Calculated minimum direct gaps of crystals that contain selenium

Listed below are 15 crystals that contain selenium together with their minimum direct gaps. These values were obtained from calculations with HSE03 performed in VASP. Before these calculations, the structures were relaxed with PBEsol. The column for the mean atomic mass was determined by the formula of each compound, not by the calculations.

| crystal | mean atomic mass (u) | minimum direct gap (eV) |
|---|---|---|
| ZnSe (zinc blende) | 72 | 2.32 |
| Mg3Te2Se (P-6m2) | 68 | 1.68 |
| Cd4Se3S (P3m1) | 90 | 1.48 |
| Zn2HgSeS2 (P3m1) | 79 | 0.86 |
| Pb5TeSe2S2 (R-3m) | 139 | 0.64 |
| Mg2Cd4Te3Se3 (P3m1) | 93 | 1.17 |
| MgSnPbSe3 (P3m1) | 98 | 0.49 |
| Mg4Se3S (P3m1) | 46 | 3.58 |
| ZnSe (wurtzite) | 72 | 2.36 |
| LaCuSeO (P4/nmm) | 74 | 2.49 |
| GaInSe2 (Pmn2_1) | 86 | 1.68 |
| As2Se5 (Fdd2) | 78 | 2.19 |
| OsSe2 (Pnnm) | 116 | 1.03 |
| CdSe (zinc blende) | 96 | 1.38 |
| Mg2HgSeS2 (P3m1) | 65 | 1.42 |

The minimum direct gap ranged from 0.49 eV for MgSnPbSe3 to 3.58 eV for Mg4Se3S. On the whole, the mean atomic mass decreased as the minimum direct gap increased, so that crystals with a larger minimum direct gap mostly had a lower mean atomic mass. This did not hold for LaCuSeO and Mg2HgSeS2. The minimum direct gap of LaCuSeO, 2.49 eV, exceeded that of Mg2HgSeS2, 1.42 eV, but the mean atomic mass of LaCuSeO was higher, at 74 u against 65 u.